## Calculated change in volume per atom and distance to the site's neighbours of point defects in crystals that contain carbon

Below are the change in volume per atom and distance to the site's neighbours of 9 point defects in crystals that contain carbon. All values come from PBEsol calculations run in VASP 6.6.1.

```
crystal   crystal structure                      defect  change in volume (%)  mean distance to neighbours (Å)
Hf5Al2C3               R-3m                      20% Nb                −2.688                             2.21
Hf3CN2                P-3m1                       25% B                 3.129                             2.34
SiC                     R3m  Al-doped, cell of 40 atoms                 0.809                             1.98
Si3Ge3C2               Pmm2                     16.7% B                −6.849                             2.01
Zr2AlC             P6_3/mmc  Cl-doped, cell of 32 atoms                 0.959                             2.44
Ti2CN                  R-3m                     14.3% P                 4.071                             2.30
Si2GeC                P-4m2   P-doped, cell of 32 atoms                 3.940                             2.35
Hf2CN                P4/mmm                       25% B                 1.289                             2.30
ZrNb3C4                R-3m                       25% P                10.408                             2.61
```

ZrNb3C4 with 25% P has the largest distance to the site's neighbours, 2.61 Å, while Al-doped SiC has the smallest, 1.98 Å. A larger change in volume per atom is, as a rule, accompanied by a larger distance to the site's neighbours. The tendency does not hold for Ti2CN with 14.3% P and Cl-doped Zr2AlC. Although the change in volume per atom of Ti2CN with 14.3% P, 4.071 %, is larger than that of Cl-doped Zr2AlC, 0.959 %, its distance to the site's neighbours of 2.30 Å is smaller than the 2.44 Å of Cl-doped Zr2AlC.